Calculated band gap, ionisation energy and electron affinity of sheets that contain bismuth

This table gives calculated band gap, ionisation energy and electron affinity for 9 sheets that contain bismuth. The method is PBE, and the calculations were done in VASP. The structures come from an earlier relaxation with PBEsol.

| crystal | band gap (eV) | ionisation energy (eV) | electron affinity (eV) |
|---|---|---|---|
| Bi4Sb2Se9 | 0.7 | 5.586 | 4.9 |
| BiSbTeS2 | 1.2 | 5.977 | 4.8 |
| Bi3Sb3Te2Se3S4 | 0.8 | 5.526 | 4.8 |
| Bi2Sb2Te2SeS3 | 1.1 | 5.839 | 4.7 |
| BiSbTeSeS | 1.0 | 5.731 | 4.7 |
| BiSbTeSe2 | 0.9 | 5.566 | 4.7 |
| NaBiCl4 | 2.9 | 7.503 | 4.6 |
| NaAgBi2Cl8 | 1.7 | 6.228 | 4.6 |
| AgBiCl4 | 1.7 | 6.203 | 4.5 |

As a rule here, the ionisation energy is higher in crystals whose band gap is larger. Not every crystal fits. Bi3Sb3Te2Se3S4 has the larger band gap (0.8 eV, against 0.7 eV for Bi4Sb2Se9) but the lower ionisation energy (5.526 eV, against 5.586 eV).

Taken as a group, the 3 crystals that contain chlorine have a mean ionisation energy of 6.645 eV. The remaining crystals have a mean of 5.704 eV. The ionisation energy ranges from 5.526 eV for Bi3Sb3Te2Se3S4 to 7.503 eV for NaBiCl4.